### Table: minimum optical phonon frequency and Debye temperature for crystals of four elements

Here we collect 9 crystals of four elements and their minimum optical phonon frequency and Debye temperature. Every value was calculated with MACE-MPA-0, using MACE 0.3.16.

```
crystal     structure  min. optical phonon at Γ (cm⁻¹)  elastic Debye temperature (K)
ZrTaSiGe         Pmmm                            -65.8                          323.2
Co2PtRuSi8       P2/m                             47.0                          320.4
LaYTi2O6        P-3m1                             60.5                          419.5
Al3GaSbAs3       Pmm2                             64.0                          306.4
CaNbAsO6         P312                             75.7                          465.8
CoNi2IrGe4         Pm                             88.3                          340.9
ZrWSiC            R3m                             90.4                          345.1
Sc2AlIn2N5       C2/m                             95.1                          621.0
CrW3Mo2N6        C2/m                            112.3                          605.5
```

There is a rough trend that the minimum optical phonon frequency is higher where the Debye temperature is higher. The trend breaks for ZrTaSiGe and Al3GaSbAs3. ZrTaSiGe has a Debye temperature of 323.2 K and Al3GaSbAs3 one of 306.4 K, yet the minimum optical phonon frequency is -65.8 cm⁻¹ for ZrTaSiGe and 64.0 cm⁻¹ for Al3GaSbAs3, so lower for ZrTaSiGe. LaYTi2O6 and CoNi2IrGe4 also go against the trend: the Debye temperature of LaYTi2O6 is higher (419.5 K against 340.9 K), yet its minimum optical phonon frequency is lower (60.5 cm⁻¹ against 88.3 cm⁻¹). The table lists imaginary phonon frequencies as negative values. Any of those means this form of the structure is not stable.